We calculate the maximum atomic spin moment, density of states near the Fermi level and degree of spin polarisation near the Fermi level of 13 crystals that contain tellurium. We use r2SCAN+rVV10 and run the calculations in VASP. The table below shows the results. All structures are first relaxed with PBE+D3(BJ). Only then do we compute the values.

```
crystal             max. spin moment of an atom (μB)  DOS within 0.2 eV of the Fermi level (states/eV per atom)  degree of spin polarisation (%)
VMoTe3S (P3m1)                                  1.13                                                      0.200                               43
VSbTe4 (P-6m2)                                  1.30                                                      0.416                               24
VPt2Te2Se4 (P-3m1)                              1.84                                                      0.473                               67
VBiTe4 (P-6m2)                                  1.32                                                      0.470                               20
Fe4Te3S (I4mm)                                  2.50                                                      0.594                               30
VWTeS3 (P3m1)                                   0.93                                                      0.267                               63
Fe4Te3Se (P4mm)                                 2.56                                                      0.558                               32
VSnTe4 (P-3m1)                                  1.94                                                      0.589                               63
VBiTe4 (P2/m)                                   1.61                                                      0.552                               19
VWTe2S2 (P3m1)                                  0.94                                                      0.155                               43
VTeS (P-3m1)                                    0.93                                                      0.248                               26
VTeSe (P-6m2)                                   1.23                                                      0.312                                1
VMoTe2S2 (P-6m2)                                1.25                                                      0.454                               10
```

The table shows a trend. The maximum atomic spin moment is usually larger in crystals whose density of states near the Fermi level is higher. VMoTe3S has a density of states near the Fermi level of 0.200 states/eV per atom and a maximum atomic spin moment of 1.13 μB. VWTeS3 has a higher density of states near the Fermi level, 0.267 states/eV per atom. Its maximum atomic spin moment, 0.93 μB, is nonetheless smaller. This pair goes against the trend. The mean density of states near the Fermi level is 0.320 states/eV per atom for the 6 crystals that contain sulfur and 0.481 states/eV per atom for all others.